The table below holds the effective electron mass and minimum direct gap of 10 crystals that contain phosphorus, obtained from PBE calculations performed in GPAW. All structures had been relaxed with rev-vdW-DF2 prior to these calculations. Mean atomic masses follow from the composition and are not outputs of the calculations.

| crystal | structure | electron mass (mₑ) | mean atomic mass (u) | minimum direct gap (eV) |
|---|---|---|---|---|
| B2PN | P-6m2 | 0.28 | 17 | 0.5 |
| PtSnP2Se6 | C2 | 0.56 | 85 | 0.7 |
| GePSe3 | C2/m | 0.20 | 68 | 0.9 |
| Al2PN | P-6m2 | 0.16 | 25 | 0.9 |
| Ga2PCl | P-6m2 | 0.80 | 51 | 0.9 |
| Ga2PF | R3m | 0.10 | 47 | 1.0 |
| Ga2PI | R3m | 0.31 | 74 | 1.0 |
| Mn2P2Se3S3 | R3 | 1.45 | 50 | 1.0 |
| LiPO2 | P4mm | 0.57 | 17 | 1.5 |
| Ga2PCl | R3m | 0.25 | 51 | 1.8 |

- The largest minimum direct gap belongs to Ga2PCl (R3m) (1.8 eV), the smallest to B2PN (0.5 eV).
- Across these crystals, the minimum direct gap does not follow the mean atomic mass in any evident way.
- Mn2P2Se3S3 (mean atomic mass 50 u, minimum direct gap 1.0 eV) and Ga2PCl (R3m) (mean atomic mass 51 u, minimum direct gap 1.8 eV) match in mean atomic mass but not in minimum direct gap.